Exercise: comparing lattice parameter a and density across crystals with the cubic perovskite structure

Here we look at 8 crystals with the cubic perovskite structure. Their lattice parameter a and density were calculated with LDA, using VASP, and are collected in the table. Unlike the other columns, the mean atomic mass comes straight from the formula and not from the calculations.

```
crystal  mean atomic mass (u)   a (Å)  density (g/cm³)
LiTeO3                     37  3.9836             4.80
SrFeO3                     38  3.7351             6.10
NaTeO3                     40  3.9962             5.17
KTeO3                      43  4.0374             5.42
BaFeO3                     48  3.8579             6.98
RbTeO3                     52  4.0801             6.38
KAuF3                      59  4.3299             5.99
CsAuF3                     77  4.3904             7.59
```

Crystals with a larger lattice parameter a mostly have a higher mean atomic mass as well. Check NaTeO3 and BaFeO3 for yourself. NaTeO3 has the larger lattice parameter a (3.9962 Å, against 3.8579 Å for BaFeO3), yet its mean atomic mass (40 u) is lower than that of BaFeO3 (48 u). Of the crystals in the table, CsAuF3 has the largest lattice parameter a, 4.3904 Å, and SrFeO3 the smallest, 3.7351 Å.